# Calculated density of states near the Fermi level, Fermi velocity and density of crystals that contain tin

Below are 7 crystals that contain tin. Their density of states near the Fermi level, Fermi velocity and density come from rVV10 calculations run in the unnamed plane-wave code.

```
crystal          DOS within 0.2 eV of the Fermi level (states/eV per atom)  mean Fermi velocity (×10⁵ m/s)  density (g/cm³)
SiSnPbC (R3m)                                                        0.399                             7.6              7.3
ZrGeSnC (R3m)                                                        0.390                             6.7              5.5
TaGeSnC (R3m)                                                        0.425                             6.4              7.7
NiCuAgSn (Pmmm)                                                      0.476                             6.5              9.2
NbSnPbC (R3m)                                                        0.511                             6.3              7.6
SnGeSiC (R3m)                                                        0.395                             7.7              5.2
GeSnTe2 (P4mm)                                                       0.420                             4.9              5.8
```

The density of states near the Fermi level and the density tend to go together. A higher density of states near the Fermi level usually comes with a higher density. One case against the tendency: NbSnPbC has a density of states near the Fermi level of 0.511 states/eV per atom and TaGeSnC one of 0.425 states/eV per atom, but the density of NbSnPbC (7.6 g/cm³) is lower than that of TaGeSnC (7.7 g/cm³).

SiSnPbC and SnGeSiC have nearly the same density of states near the Fermi level, 0.399 states/eV per atom and 0.395 states/eV per atom, yet their densities clearly differ: 7.3 g/cm³ and 5.2 g/cm³. The mean density is 6.0 g/cm³ for the 4 crystals that contain germanium and 8.0 g/cm³ for those that do not.

Some of these crystals exist only on paper. Calculations like these do not show which of them can be made.